Maximum zone-centre phonon frequency without LO shift, formation energy, volume per atom and minimum optical phonon frequency of crystals that contain scandium

For each of 20 crystals that contain scandium, the workflow calculated the maximum zone-centre phonon frequency without LO shift, formation energy, volume per atom and minimum optical phonon frequency with PET-OMat-S, using UPET 0.3.1. The results are collected in the following table.

| crystal | max. phonon at Γ, no LO shift (cm⁻¹) | formation energy (eV/atom) | volume per atom (Å³) | min. optical phonon at Γ (cm⁻¹) |
|---|---|---|---|---|
| ScCoH2 (Pmmm) | 1509 | -0.2237 | 9.37 | -43.76 |
| Sc5Al3N8 (Pm) | 708 | -1.6291 | 10.41 | 146.13 |
| Sc2Al2InN5 (C2/m) | 654 | -1.1315 | 10.62 | 131.26 |
| LuScGa6N8 (C2/m) | 681 | -0.4704 | 10.63 | -158.75 |
| YSc2AlN4 (Cm) | 630 | -1.6110 | 11.74 | 166.72 |
| Y2Sc3AlN6 (C2/m) | 616 | -1.6624 | 12.16 | -94.96 |
| Y2Sc3N5 (I4/mmm) | 619 | -1.8415 | 12.91 | 118.38 |
| ScGaN2 (R3m) | 622 | -1.0151 | 13.28 | 126.01 |
| Sc2V2SiGe (P4mm) | 336 | -0.6307 | 16.92 | 132.69 |
| ScAl3 (Cu3Au type) | 329 | -0.4518 | 17.29 | 227.29 |
| GdScIr4 (F-43m) | 227 | -0.7569 | 17.65 | 14.12 |
| ScCrGe2 (Cmcm) | 394 | -0.1639 | 18.13 | -46.97 |
| ScTaP2Cl2 (R-3m) | 322 | -0.5408 | 18.95 | -117.36 |
| NaY2ScS4 (C2/m) | 284 | -1.8851 | 20.55 | 114.92 |
| Y2Sc3InP6 (Cm) | 323 | -1.2256 | 20.64 | 57.90 |
| ScIn3B3 (R3m) | 996 | 0.4524 | 21.17 | 76.30 |
| ScGeSbSe4 (I-4m2) | 249 | -0.6616 | 25.47 | -123.30 |
| Y2Sc2Si3 (P-6m2) | 362 | -0.3905 | 25.49 | 56.34 |
| KScHf2Se6 (Amm2) | 270 | -1.1803 | 28.92 | -45.06 |
| BaSc2Zr (P-6m2) | 190 | 0.2732 | 29.32 | 23.03 |

In general, a higher maximum zone-centre phonon frequency without LO shift goes along with a smaller volume per atom in these crystals, with some exceptions. A counterexample appears with ScIn3B3 and Y2Sc3AlN6: with 996 cm⁻¹ against 616 cm⁻¹, ScIn3B3 has the higher maximum zone-centre phonon frequency without LO shift, and still its volume per atom is larger, at 21.17 Å³ compared with 12.16 Å³. The workflow reports imaginary phonon frequencies as negative numbers, so any negative entry in the table indicates that the structure is unstable in this form. These calculations leave open whether all the crystals can be made, since some of them have so far existed only on paper.